The Fermi velocity and density of states near the Fermi level of crystals of two elements

The table covers 14 crystals of two elements. Its columns give the Fermi velocity and density of states near the Fermi level, as calculated with LDA in PySCF 2.15.1. The geometries come from an earlier relaxation with PBEsol. The column for mean atomic mass is taken from the formula of each crystal. It is not a calculated result.

```
crystal  structure  mean atomic mass (u)  mean Fermi velocity (×10⁵ m/s)  DOS within 0.2 eV of the Fermi level (states/eV per atom)
AlCu     NiAs type                  45.3                             7.8                                                      0.258
BP       NiAs type                  20.9                            10.4                                                      0.264
LiAg3       I4/mmm                  82.6                            10.9                                                      0.285
BP         WC type                  20.9                            15.0                                                      0.300
AlSb          Cmcm                  74.4                             8.4                                                      0.336
SiGe     NiAs type                  50.4                            11.4                                                      0.356
NbC      rock salt                  52.5                             8.3                                                      0.356
Hf2Au       I4/mmm                 184.7                             4.9                                                      0.397
SnC        WC type                  65.4                             8.6                                                      0.446
PdS      NiAs type                  69.2                             3.6                                                      0.500
HfSi2     fluorite                  78.2                             4.4                                                      0.677
CrSe     NiAs type                  65.5                             3.4                                                      0.721
CuIr       WC type                 127.9                             3.2                                                      1.114
NiMo     CsCl type                  77.3                             3.3                                                      1.545
```

Most crystals with a higher Fermi velocity show a lower density of states near the Fermi level. Compare SiGe and AlCu. The Fermi velocity is 11.4 ×10⁵ m/s for SiGe and 7.8 ×10⁵ m/s for AlCu. The density of states near the Fermi level is 0.356 states/eV per atom for SiGe and 0.258 states/eV per atom for AlCu. So SiGe has the higher Fermi velocity but the higher density of states near the Fermi level. Among these crystals, the density of states near the Fermi level is highest for NiMo and lowest for AlCu. The values are 1.545 states/eV per atom and 0.258 states/eV per atom.